**Computed reflectance at 589 nm, extinction coefficient at 193 nm, onset of strong absorption and refractive index at 193 nm across crystals of three elements**

Calculations with r2SCAN (shifted to the QSGW gap) in VASP give the reflectance at 589 nm, extinction coefficient at 193 nm, onset of strong absorption and refractive index at 193 nm shown here. The set holds 7 crystals of three elements.

\begin{tabular}{lrrrr}
\hline
crystal & reflectance at 589 nm (\%) & extinction coefficient at 193 nm & onset of absorption above 10 per μm (eV) & refractive index at 193 nm \\
\hline
SiGeO4 (I-4) & 3.1 & 0.0 & 10.69 & 1.5 \\
GeCO4 (I-4) & 5.0 & 0.0 & 10.15 & 1.7 \\
PbTiO3 (P4mm) & 15.2 & 0.9 & 5.67 & 3.3 \\
GeSiO3 (cubic perovskite) & 17.1 & 1.6 & 4.17 & 3.2 \\
TiGeO3 (cubic perovskite) & 23.4 & 2.4 & 4.07 & 2.4 \\
MgSiAs2 (I-42d) & 27.6 & 2.5 & 3.04 & 1.8 \\
Ge3PbTe4 (R3m) & 53.3 & 2.0 & 1.26 & 0.8 \\
\hline
\end{tabular}

Here the ranking by reflectance at 589 nm is the ranking by onset of strong absorption turned around. There are no exceptions. At the top of the range is Ge3PbTe4, with the highest reflectance at 589 nm: 53.3 %. At the bottom is SiGeO4, with 3.1 %.